# Net spin moment per atom, mean nearest-neighbour distance and density calculated for crystals that contain platinum

For 10 crystals that contain platinum, the net spin moment per atom, mean nearest-neighbour distance and density were computed at the r2SCAN level with VASP. The results are collected in the table. No calculation is required for the mean atomic mass, which is determined by the formula.

```
crystal,structure,net moment per atom (μB),mean atomic mass (u),mean nearest-neighbour distance (Å),density (g/cm³)
CoPt4,I4/m,0.73,168,2.7201,18.958
VPt3,Cu3Au type,0.32,159,2.7585,17.795
Co4Pt5,I4/mmm,1.11,135,2.5824,16.399
NiPt,WC type,0.59,127,2.6074,15.779
FeCoPdPt,Pmmm,1.50,104,2.6509,12.753
CoPtMo2,P3m1,0.38,111,2.6580,12.717
Fe3Co3Pt2,P-4m2,1.91,92,2.5777,12.096
Fe3Pt,Cu3Au type,2.32,91,2.6467,11.483
Co6NiPt,Pmm2,1.50,76,2.4606,11.063
Fe2PtSi,F-43m,1.39,84,2.5461,10.940
```

Where the density is higher, the mean atomic mass is, as a rule, higher too. This tendency is not followed by FeCoPdPt and CoPtMo2. Although FeCoPdPt has the higher density (12.753 g/cm³ against 12.717 g/cm³), its mean atomic mass is lower (104 u against 111 u). The density of a crystal equals its mean atomic mass over its volume per atom. If the mass is expressed in u and the volume in Å³, multiplication by 1.6605 yields the density in g/cm³. The highest density in the table is found for CoPt4 (18.958 g/cm³), the lowest for Fe2PtSi (10.940 g/cm³). For the 4 crystals that contain iron, the density averages 11.818 g/cm³, whereas the remaining crystals average 15.452 g/cm³.